Listed below are 18 crystals with the cubic perovskite structure with their lattice parameter a and density, all calculated with LAK using VASP.

| crystal | a (Å) | density (g/cm³) |
|---|---|---|
| AlInO3 | 3.69 | 6.295 |
| AlBiO3 | 3.78 | 8.717 |
| LaMnO3 | 3.94 | 6.561 |
| TaClF3 | 4.08 | 6.703 |
| CaHfO3 | 4.09 | 6.471 |
| HfGeO3 | 4.10 | 7.197 |
| SrNbO3 | 4.11 | 5.485 |
| BaTaO3 | 4.14 | 8.558 |
| SrSnS3 | 5.02 | 3.963 |
| NaCdCl3 | 5.22 | 2.822 |
| KCdCl3 | 5.23 | 2.993 |
| CsCdCl3 | 5.30 | 3.927 |
| KHgCl3 | 5.33 | 3.797 |
| KCaCl3 | 5.35 | 2.014 |
| CsGeBr3 | 5.60 | 4.213 |
| CsPbCl3 | 5.69 | 4.017 |
| KPbCl3 | 5.70 | 3.170 |
| CsPbBr3 | 5.97 | 4.518 |

The density tends to fall as the lattice parameter a rises across the table. The tendency does not hold for CsPbBr3 and NaCdCl3. Although CsPbBr3 has a larger lattice parameter a, 5.97 Å against 5.22 Å, its density of 4.518 g/cm³ is higher than the 2.822 g/cm³ of NaCdCl3. CsPbBr3 has the largest lattice parameter a in the set, 5.97 Å, while AlInO3 has the smallest lattice parameter a, 3.69 Å. The lattice parameter a is almost equal for SrNbO3 and BaTaO3, at 4.11 Å and 4.14 Å. Their densities differ clearly, at 5.485 g/cm³ and 8.558 g/cm³. Averaged over the 7 crystals that contain oxygen, the lattice parameter a is 3.98 Å. The remaining crystals average 5.32 Å.